Crystals of space group Amm2 compared by longitudinal speed of sound, Poisson's ratio, minimum optical phonon frequency and maximum zone-centre phonon frequency without LO shift

This table gives longitudinal speed of sound, Poisson's ratio, minimum optical phonon frequency and maximum zone-centre phonon frequency without LO shift for 15 crystals of space group Amm2. None of these values are measured. They come from PET-OMAD-S calculations carried out in UPET.

| crystal | longitudinal speed of sound (km/s) | Poisson's ratio | min. optical phonon at Γ (cm⁻¹) | max. phonon at Γ, no LO shift (cm⁻¹) |
|---|---|---|---|---|
| Ag7Au2Sn3 | 3.07 | 0.4539 | 24.4 | 162 |
| In7Au4Sb | 2.93 | 0.4197 | 24.8 | 147 |
| Al2In2BiAs3 | 3.90 | 0.3088 | 26.7 | 331 |
| Mg3ZnTeSe2S | 4.30 | 0.3483 | 36.1 | 315 |
| Y3Mg3CuAg2 | 3.95 | 0.3325 | 50.6 | 283 |
| Ca2InSb | 3.74 | 0.2830 | 57.6 | 174 |
| GaIn3AsN3 | 4.99 | 0.3316 | 62.8 | 525 |
| Ca2GaSb | 4.14 | 0.2607 | 70.6 | 189 |
| Ca2GaPb | 3.57 | 0.2317 | 72.3 | 178 |
| La2AlSi | 4.10 | 0.3374 | 91.1 | 326 |
| Ca2AlSb | 4.53 | 0.2556 | 95.0 | 254 |
| HfTi3N2 | 6.87 | 0.2387 | 95.7 | 620 |
| Nb2Ru3MoSi3 | 6.62 | 0.3020 | 98.9 | 441 |
| Zr2TiTaSi8 | 6.71 | 0.2274 | 127.2 | 448 |
| Ti2NbCN2 | 8.58 | 0.2422 | 133.0 | 663 |

- Crystals with a higher Poisson's ratio mostly have a lower minimum optical phonon frequency, though this is a tendency and not a strict rule.
- The trend does not hold for La2AlSi and Ca2InSb. The Poisson's ratio is 0.3374 for La2AlSi and 0.2830 for Ca2InSb, while the minimum optical phonon frequency is 91.1 cm⁻¹ and 57.6 cm⁻¹ respectively, so the minimum optical phonon frequency of La2AlSi is higher.
- Likewise, Nb2Ru3MoSi3 has a higher Poisson's ratio than Ca2GaPb (0.3020 and 0.2317), but its minimum optical phonon frequency is higher than that of Ca2GaPb: 98.9 cm⁻¹ for Nb2Ru3MoSi3 compared with 72.3 cm⁻¹ for Ca2GaPb.